## Band gap and density for a set of crystals that contain selenium

Using VASP at the SCAN level, we obtained the band gap and density of 11 crystals that contain selenium, as listed below.

| crystal | structure | band gap (eV) | density (g/cm³) |
|---|---|---|---|
| HgSe | wurtzite | 0.00 | 7.959 |
| Hg3Se2S | P3m1 | 0.00 | 7.836 |
| GeSe | rock salt | 0.00 | 5.673 |
| TiSe2 | P4_2/mnm | 0.00 | 5.026 |
| PbSe | CsCl type | 0.00 | 9.047 |
| In2SeS2 | C2 | 0.43 | 5.307 |
| GeSe | R3m | 0.50 | 5.528 |
| In2Se3 | Imm2 | 0.62 | 5.215 |
| LiY3TeSeS3 | P-6 | 1.92 | 2.925 |
| SrZrSeO2 | P4/mmm | 2.28 | 5.091 |
| MgSe | P4_2/mnm | 3.27 | 3.164 |

Across the table, band gap and density broadly move in opposite directions. One departure from this trend involves GeSe (R3m) and TiSe2: although the band gap of GeSe (R3m) is larger (0.50 eV versus 0.00 eV), its density, 5.528 g/cm³, is higher than that of TiSe2, 5.026 g/cm³.